## Transverse speed of sound, shear modulus, elastic constant C44 and mean nearest-neighbour distance across crystals with the Heusler structure

I ran MACE-MPA-0 calculations in MACE 0.3.16 for 10 crystals with the Heusler structure. The table gives their transverse speed of sound, shear modulus, elastic constant C44 and mean nearest-neighbour distance.

```
crystal  transverse speed of sound (km/s)  shear modulus (GPa)  C44 (GPa)  mean nearest-neighbour distance (Å)
LiRu2W                               2.84                 95.4      96.81                                 2.62
ZrCdCu2                              2.47                 50.5      74.66                                 2.78
ZrCo2Sn                              2.67                 63.1      94.69                                 2.71
TaNbMo2                              2.57                 75.2      44.27                                 2.80
Li2LaAl                              3.03                 32.5      31.68                                 3.01
MnRu2Sn                              3.06                 95.7     113.27                                 2.71
CoRu2Sn                              2.63                 74.4     113.50                                 2.67
CsNa2Bi                              1.49                 10.1       9.28                                 3.58
TiAlNi2                              2.95                 54.8      92.39                                 2.55
TiCo2Sn                              2.45                 51.1      92.78                                 2.62
```

- For mean nearest-neighbour distance, CsNa2Bi is at the top with 3.58 Å. TiAlNi2 is at the bottom with 2.55 Å.
- Crystals with a higher elastic constant C44 mostly have a smaller mean nearest-neighbour distance. It is a tendency, not a strict rule.
- MnRu2Sn is one case that doesn't fit. Its elastic constant C44 of 113.27 GPa is higher than the 92.39 GPa of TiAlNi2. Its mean nearest-neighbour distance of 2.71 Å is larger than the 2.55 Å of TiAlNi2.